## Results for films with (10-11) faces: surface energy and work function

This memo covers 14 films with (10-11) faces. For each, surface energy and work function were calculated with PBE, using Quantum ESPRESSO.

| crystal | crystal structure | film | surface energy (J/m²) | work function (eV) |
|---|---|---|---|---|
| Pt3Te4(10-11) | R-3m | 3.4 Å | 0.4 | 5.0 |
| Ag2Au(10-11) | CdI2 type | 4.8 Å | 0.7 | 4.9 |
| GeSb2Te4(10-11) | R-3m | 7.5 Å | 0.2 | 4.9 |
| SrAl2Si2(10-11) | P-3m1 | 9.8 Å | 0.9 | 4.2 |
| Zr(10-11) | hcp | 9.9 Å | 1.6 | 3.8 |
| CaAl2Ge2(10-11) | P-3m1 | 9.7 Å | 0.9 | 4.2 |
| Sb(10-11) | R-3m | 10.8 Å | 0.3 | 4.5 |
| PdIr(10-11) | R-3m | 9.5 Å | 1.9 | 5.1 |
| Sn4P3(10-11) | R-3m | 6.9 Å | 0.5 | 4.4 |
| Bi(10-11) | R-3m | 15.1 Å | 0.3 | 4.2 |
| Mg(10-11) | R-3m | 11.0 Å | 0.6 | 3.6 |
| GeBi2Te2S2(10-11) | R-3m | 3.5 Å | 0.2 | 4.3 |
| Zn(10-11) | hcp | 8.3 Å | 0.7 | 4.2 |
| LaAl2Pb2(10-11) | P-3m1 | 10.9 Å | 0.6 | 3.7 |

Knowing the surface energy of a crystal in this table does not help predict its work function. Mean surface energy: 0.3 J/m² for the 3 crystals that contain tellurium, 0.8 J/m² for the rest.